Titanium-doped crystals that contain tellurium and their calculated gap between filled and empty levels and distance to the site's neighbours

This table gives the gap between filled and empty levels and distance to the site's neighbours of 7 titanium-doped crystals that contain tellurium as calculated with PBEsol in the unnamed plane-wave code.

| crystal | crystal structure | defect | gap between filled and empty levels (eV) | mean distance to neighbours (Å) |
|---|---|---|---|---|
| KInTe2 | I4/mcm | Ti-doped, cell of 32 atoms | 0.00 | 2.68 |
| ZnCuAgSnTe4 | I-4 | Ti-doped, cell of 32 atoms | 0.00 | 2.63 |
| Bi4Sb2Te9 | – | Ti-doped, sheet, cell of 30 atoms | 0.00 | 2.83 |
| Mg2AlAgTe4 | I-42m | Ti-doped, cell of 40 atoms | 0.11 | 2.67 |
| ZnTe | zinc blende | Ti-doped, cell of 32 atoms | 0.22 | 2.71 |
| MgTe | wurtzite | Ti-doped, cell of 48 atoms | 0.58 | 2.76 |
| SrZrTeO6 | P312 | Ti-doped, cell of 54 atoms | 2.65 | 1.98 |

Of all crystals in the table, Ti-doped Bi4Sb2Te9 has the largest distance to the site's neighbours, at 2.83 Å, and Ti-doped SrZrTeO6 the smallest, at 1.98 Å. The distance to the site's neighbours and the gap between filled and empty levels show no clear relation in this table.